We ran PBEsol calculations in CP2K for 9 crystals of space group Cm that contain phosphorus. The table gives the resulting density and effective electron mass for each of them.

\begin{tabular}{lrr}
\hline
crystal & density (g/cm³) & electron mass (mₑ) \\
\hline
Al8In2Sb4AsP5 & 3.81 & 0.36 \\
CsPTeH2O3 & 3.68 & 0.64 \\
Al8In2Sb2As3P5 & 3.68 & 0.34 \\
Al2Ga3InP6 & 3.66 & 0.12 \\
Al8In2SbAs4P5 & 3.60 & 0.35 \\
Al8In2As5P5 & 3.52 & 0.34 \\
RbPTeH2O3 & 3.47 & 0.57 \\
KPTeH2O3 & 3.13 & 0.57 \\
KPH2SeO3 & 2.79 & 0.42 \\
\hline
\end{tabular}

Sorting by density leaves the effective electron mass without a clear pattern. Averaged over the 3 crystals that contain tellurium, the effective electron mass is 0.59 mₑ. For the others it is 0.32 mₑ.